# Calculated elastic constant C11, maximum zone-centre phonon frequency without LO shift and Young's modulus of crystals of space group P3m1

This table gives calculated values of the elastic constant C11, maximum zone-centre phonon frequency without LO shift and Young's modulus for 9 crystals of space group P3m1. The calculations used MACE-MPA-0 as implemented in MACE.

```
crystal,C11 (GPa),"max. phonon at Γ, no LO shift (cm⁻¹)",Young's modulus (GPa)
Ta3Nb5N8,665,562.19,455
B5SbN6,621,1180.04,306
TiMoCN,485,529.02,309
Co3Rh2Ru,441,260.71,301
AlCuAg2,123,270.44,85
ZnCu3S4,108,307.71,62
MgZn2CdSe4,74,293.30,50
Ge7Sn2Pb3,66,236.98,36
Mg2Zn3CdTe6,62,263.91,42
```

Of the crystals in the table, B5SbN6 has the highest maximum zone-centre phonon frequency without LO shift at 1180.04 cm⁻¹, and Ge7Sn2Pb3 has the lowest, at 236.98 cm⁻¹. As a rule, the crystals with the higher Young's modulus are also those whose maximum zone-centre phonon frequency without LO shift is higher.

One counterexample is Co3Rh2Ru, whose Young's modulus of 301 GPa is higher than that of MgZn2CdSe4 (50 GPa), although its maximum zone-centre phonon frequency without LO shift, 260.71 cm⁻¹, is lower than the 293.30 cm⁻¹ of MgZn2CdSe4. Taking the 3 crystals that contain nitrogen as a group, their mean maximum zone-centre phonon frequency without LO shift is 757.08 cm⁻¹. The remaining crystals average 272.18 cm⁻¹. B5SbN6 and TiMoCN have nearly the same Young's modulus (306 GPa and 309 GPa) but clearly different values of the maximum zone-centre phonon frequency without LO shift: 1180.04 cm⁻¹ and 529.02 cm⁻¹.